For 9 phosphorus-doped crystals that contain nitrogen, the density of states near the Fermi level and substitution energy were calculated with PBEsol using Quantum ESPRESSO 7.5, and the results are given below.

| crystal | crystal structure | defect | DOS within 0.4 eV of the Fermi level (states/eV per atom) | substitution energy (eV) |
|---|---|---|---|---|
| Zr2HfCN2 | P-3m1 | P-doped, cell of 24 atoms | 0.305 | 1.18 |
| ZrHf3C2N2 | P4mm | P-doped, cell of 32 atoms | 0.234 | 1.42 |
| Hf2CN | R-3m | P-doped, cell of 28 atoms | 0.225 | 1.43 |
| Zr2CN | R-3m | P-doped, cell of 28 atoms | 0.261 | 2.71 |
| TaNb2CN2 | I4mm | P-doped, cell of 30 atoms | 0.412 | 2.74 |
| Hf2Mo2CN | Cmmm | P-doped, cell of 24 atoms | 0.623 | 3.16 |
| Ti4C3N | R-3m | P-doped, cell of 32 atoms | 0.212 | 3.42 |
| ZrTi4N5 | I4/m | P-doped, cell of 30 atoms | 0.429 | 3.69 |
| ScTaN2 | P6_3/mmc | P-doped, cell of 32 atoms | 0.058 | 3.99 |

At 0.623 states/eV per atom, P-doped Hf2Mo2CN showed the highest density of states near the Fermi level of the table. P-doped ScTaN2 showed the lowest density of states near the Fermi level, at 0.058 states/eV per atom. No clear relation between density of states near the Fermi level and substitution energy was seen in this table. Only neutral defects were considered, with energies for atoms exchanged with the pure elements.